# Formation energy and elastic constant C33 of crystals of space group P-42m that contain oxygen

Values of formation energy and elastic constant C33 are given for 7 crystals of space group P-42m that contain oxygen. All were obtained from SevenNet-0 calculations performed with SevenNet. Such results leave open whether every crystal listed can be synthesized. Several are hypothetical structures.

| crystal | formation energy (eV/atom) | C33 (GPa) |
|---|---|---|
| ZrHf2NbO8 | −3.163 | 210 |
| Zr2HfSnO8 | −2.942 | 418 |
| MgZn2CdO4 | −1.632 | 135 |
| MgZn2SnO4 | −1.554 | 117 |
| MgZn2GeO4 | −1.525 | 128 |
| MgZn2CuO4 | −1.463 | 151 |
| LiAgO | −0.865 | 50 |

A higher formation energy tends to accompany a lower elastic constant C33, though not in every case. MgZn2CuO4 and MgZn2SnO4 are one exception. MgZn2CuO4 has the higher formation energy of the two, −1.463 eV/atom compared with −1.554 eV/atom, while its elastic constant C33, 151 GPa, is higher than that of MgZn2SnO4, 117 GPa. The highest and lowest values of the formation energy are those of LiAgO (−0.865 eV/atom) and ZrHf2NbO8 (−3.163 eV/atom).